# Table of elastic constant C33, elastic constant C12, elastic constant C13 and minimum optical phonon frequency, crystals of space group R3 that contain sulfur

The table lists elastic constant C33, elastic constant C12, elastic constant C13 and minimum optical phonon frequency for 11 crystals of space group R3 that contain sulfur, calculated with PET-OMat-S in UPET.

```json
[
  {"crystal": "Ni3SO6", "C33 (GPa)": 248, "C12 (GPa)": 127, "C13 (GPa)": 77.71, "min. optical phonon at Γ (cm⁻¹)": 154.17},
  {"crystal": "NbCr2AlS6", "C33 (GPa)": 106, "C12 (GPa)": 43, "C13 (GPa)": 45.54, "min. optical phonon at Γ (cm⁻¹)": 151.35},
  {"crystal": "Al3GaS6", "C33 (GPa)": 163, "C12 (GPa)": 66, "C13 (GPa)": 52.48, "min. optical phonon at Γ (cm⁻¹)": 107.11},
  {"crystal": "Ca2NbAlS6", "C33 (GPa)": 60, "C12 (GPa)": 41, "C13 (GPa)": 19.58, "min. optical phonon at Γ (cm⁻¹)": 103.37},
  {"crystal": "Mg2ZrVS6", "C33 (GPa)": 107, "C12 (GPa)": 56, "C13 (GPa)": 49.24, "min. optical phonon at Γ (cm⁻¹)": 92.25},
  {"crystal": "Mg2ZrHfS6", "C33 (GPa)": 111, "C12 (GPa)": 59, "C13 (GPa)": 47.69, "min. optical phonon at Γ (cm⁻¹)": 75.01},
  {"crystal": "Pd4Se3S5", "C33 (GPa)": 125, "C12 (GPa)": 77, "C13 (GPa)": 68.47, "min. optical phonon at Γ (cm⁻¹)": 68.36},
  {"crystal": "MgTiSb2S6", "C33 (GPa)": 60, "C12 (GPa)": 37, "C13 (GPa)": 20.74, "min. optical phonon at Γ (cm⁻¹)": 60.25},
  {"crystal": "TiNiBi2S6", "C33 (GPa)": 64, "C12 (GPa)": 56, "C13 (GPa)": 36.24, "min. optical phonon at Γ (cm⁻¹)": 58.17},
  {"crystal": "NbMn2AlS6", "C33 (GPa)": 54, "C12 (GPa)": 62, "C13 (GPa)": 16.81, "min. optical phonon at Γ (cm⁻¹)": 50.23},
  {"crystal": "Li2WSnS6", "C33 (GPa)": 24, "C12 (GPa)": 381, "C13 (GPa)": 5.70, "min. optical phonon at Γ (cm⁻¹)": 11.80}
]
```

Crystals with a higher minimum optical phonon frequency mostly have a higher elastic constant C33 as well. NbCr2AlS6 and Pd4Se3S5 break the pattern. Minimum optical phonon frequency: 151.35 cm⁻¹ for NbCr2AlS6, 68.36 cm⁻¹ for Pd4Se3S5. Elastic constant C33: 106 GPa for NbCr2AlS6, 125 GPa for Pd4Se3S5, so the elastic constant C33 of NbCr2AlS6 is lower.

Ni3SO6 and NbCr2AlS6 have nearly the same minimum optical phonon frequency (154.17 cm⁻¹, 151.35 cm⁻¹) but clearly different elastic constant C33 (248 GPa, 106 GPa). Minimum optical phonon frequency is highest for Ni3SO6, at 154.17 cm⁻¹, and lowest for Li2WSnS6, at 11.80 cm⁻¹.